Table of band gap and effective hole mass for crystals that contain fluorine

This table holds calculated band gap and effective hole mass for 6 crystals that contain fluorine. The method is AM05, and the program is VASP 6.6.1. Before these calculations, the structures had been relaxed with r2SCAN. A calculation of this kind does not settle whether each crystal can be made. Several may exist only on paper.

| crystal | band gap (eV) | hole mass (mₑ) |
|---|---|---|
| Sr2Au2SeSF2 (P4mm) | 0.331 | 0.435 |
| Sr2Cu2SeSF2 (P4mm) | 1.393 | 0.740 |
| ZrIn2F6 (C2/m) | 2.889 | 0.948 |
| Cs2SiCl3F3 (Fmm2) | 4.771 | 1.510 |
| Rb2KAsF6 (Fm-3m) | 4.575 | 1.960 |
| Rb2KInF6 (Fm-3m) | 5.533 | 2.161 |

Crystals with a larger band gap mostly have a larger effective hole mass too. Compare Cs2SiCl3F3 and Rb2KAsF6. The band gap of Cs2SiCl3F3 is larger, 4.771 eV against 4.575 eV, but its effective hole mass is smaller: 1.510 mₑ against 1.960 mₑ.